### Calculated maximum gap near the Fermi level and maximum atomic spin moment of copper vacancies

The maximum gap near the Fermi level and maximum atomic spin moment given here for 8 copper vacancies come from PBE calculations in VASP.

<table>
<tr><th>crystal</th><th>crystal structure</th><th>defect</th><th>max. gap near the Fermi level (eV)</th><th>max. spin moment of an atom (μB)</th></tr>
<tr><td>InCuO2</td><td>P6_3/mmc</td><td>Cu vacancy, cell of 31 atoms</td><td>0.5</td><td>0.13</td></tr>
<tr><td>CuRhO2</td><td>R-3m</td><td>Cu vacancy, cell of 27 atoms</td><td>0.6</td><td>0.11</td></tr>
<tr><td>KNb2CuO6</td><td>R32</td><td>Cu vacancy, cell of 39 atoms</td><td>1.1</td><td>0.27</td></tr>
<tr><td>ScGaCu2O4</td><td>P-3m1</td><td>Cu vacancy, cell of 31 atoms</td><td>1.2</td><td>0.14</td></tr>
<tr><td>AlGaCu2S4</td><td>I-4</td><td>Cu vacancy (site 1 of 2), +2.25% biaxial strain in the (001) plane, cell of 31 atoms</td><td>1.2</td><td>0.08</td></tr>
<tr><td>Ba2NaCu2AgO4</td><td>P-1</td><td>Cu vacancy (8-fold site), cell of 29 atoms</td><td>1.8</td><td>0.14</td></tr>
<tr><td>CuScO2</td><td>R-3m</td><td>Cu vacancy, cell of 27 atoms</td><td>2.5</td><td>0.14</td></tr>
<tr><td>LaCuO2</td><td>R-3m</td><td>Cu vacancy, cell of 31 atoms</td><td>2.7</td><td>0.13</td></tr>
</table>

The Cu vacancy in KNb2CuO6 has the largest maximum atomic spin moment in the table (0.27 μB), the Cu vacancy in AlGaCu2S4 the smallest maximum atomic spin moment (0.08 μB). No clear link between maximum gap near the Fermi level and maximum atomic spin moment appears here.